# Crystals of three elements and their elastic constant C12 and shear modulus

The elastic constant C12 and shear modulus of 12 crystals of three elements follow. They were calculated with SevenNet 0.13.0, using SevenNet-l3i5.

| crystal | structure | C12 (GPa) | shear modulus (GPa) |
|---|---|---|---|
| Y4PTe3 | Pm-3m | 22.99 | 23.41 |
| SrZn2Ga2 | P4/nmm | 32.28 | 15.63 |
| Mg6Si2B | P-62m | 46.00 | 26.40 |
| Zn6TeS5 | P3m1 | 49.87 | 21.67 |
| Al7Co4Rh3 | P3m1 | 111.37 | 45.71 |
| NbSiC2 | R3m | 127.35 | 66.93 |
| V6InSn | Pm-3 | 130.59 | 32.85 |
| CoIrSi4 | R-3m | 131.26 | 17.87 |
| Zr3Hf2O10 | R-3m | 154.82 | 98.76 |
| Ti2MnIr | P4/mmm | 160.15 | 51.63 |
| V2MnRu | P4/mmm | 241.53 | 73.97 |
| TiMo2C3 | P-6m2 | 258.29 | 124.21 |

As a rule, the shear modulus is higher where the elastic constant C12 is higher. The rule is not strict. An exception: CoIrSi4 has a higher elastic constant C12 than Mg6Si2B (131.26 GPa against 46.00 GPa). Its shear modulus is lower all the same (17.87 GPa against 26.40 GPa). The highest elastic constant C12 belongs to TiMo2C3, at 258.29 GPa. The lowest elastic constant C12 belongs to Y4PTe3, at 22.99 GPa.